**Films that contain oxygen and their calculated band gap, ionisation energy and electron affinity**

We calculate the band gap, ionisation energy and electron affinity of 11 films that contain oxygen with PW91, using VASP 6.6.1, and collect the values in the table below. We use crystal structures that were relaxed beforehand with PBE.

```
crystal,crystal structure,film,band gap (eV),ionisation energy (eV),electron affinity (eV)
Ag2O3(010),Fdd2,13.0 Å,0.214,6.709,6.50
SiGeO4(100),Cmmm,15.3 Å,2.507,8.021,5.51
SiO2(001),P4_12_12,7.1 Å,3.476,8.204,4.73
Li2TaSbO6(11-20),R-3,5.2 Å,2.503,6.694,4.19
LaTi2TaO8(100),I-4m2,7.1 Å,3.095,6.887,3.79
Ta2O5(010),Cmmm,6.6 Å,1.907,5.684,3.78
MgHf2O5(010),Cmcm,10.3 Å,3.546,7.144,3.60
ZrO2(001),I4_1/amd,13.5 Å,3.108,5.979,2.87
Ba2LaNbO6(010),C2/m,6.1 Å,2.196,4.629,2.43
LuScO3(001),C2/m,17.6 Å,3.786,6.152,2.37
LiAlO2(11-20),R-3m,12.7 Å,3.575,5.902,2.33
```

The table shows a general tendency for the ionisation energy to increase along with the electron affinity, although not in every case. The tendency does not hold for Li2TaSbO6(11-20) and MgHf2O5(010). With 4.19 eV against 3.60 eV, Li2TaSbO6(11-20) has the larger electron affinity, yet its ionisation energy is lower: 6.694 eV against 7.144 eV. Ta2O5(010) and LuScO3(001) form a further exception: Ta2O5(010) has the larger electron affinity (3.78 eV against 2.37 eV), yet its ionisation energy of 5.684 eV is lower than the 6.152 eV of LuScO3(001). SiO2(001) has the highest ionisation energy in the table, 8.204 eV, and Ba2LaNbO6(010) has the lowest, 4.629 eV.